# Table of formation energies for crystals of space group Pmm2

The table lists the formation energies of 16 crystals of space group Pmm2, calculated with PBE in SIESTA. No calculation is needed for the mean atomic mass, since the formula determines it.

| crystal | formation energy (eV/atom) | mean atomic mass (u) |
|---|---|---|
| TaNbS5 | -0.7509 | 62.0 |
| TiMoSi2 | -0.4034 | 50.0 |
| CsAlSO | -1.6047 | 52.0 |
| V3Cr3Ga2 | -0.0891 | 56.0 |
| CdAg2Pb | 0.0581 | 133.8 |
| GaIn3Sb3P | -0.1148 | 101.3 |
| Nb2CuBiO6 | -1.7528 | 55.4 |
| CuAgSnBi | 0.1247 | 124.8 |
| TaNb3C4 | -0.5495 | 63.5 |
| In3Cu2Ag2Sn | 0.0412 | 100.8 |
| TiNbV2Si8 | -0.3846 | 38.9 |
| IrRu3 | -0.0455 | 123.9 |
| Zr2TiTaSi4 | -0.4699 | 65.5 |
| Ti2Ta2CN3 | -1.4167 | 64.0 |
| BaSrTi2O6 | -3.2748 | 41.7 |
| Zr2HfGeO8 | -2.8450 | 46.8 |

There is a tendency for the formation energy to be higher when the mean atomic mass is higher. Nb2CuBiO6 and TiNbV2Si8 run counter to this tendency. The mean atomic mass of Nb2CuBiO6 (55.4 u) exceeds that of TiNbV2Si8 (38.9 u), whereas the formation energy of Nb2CuBiO6 (-1.7528 eV/atom) is lower than that of TiNbV2Si8 (-0.3846 eV/atom).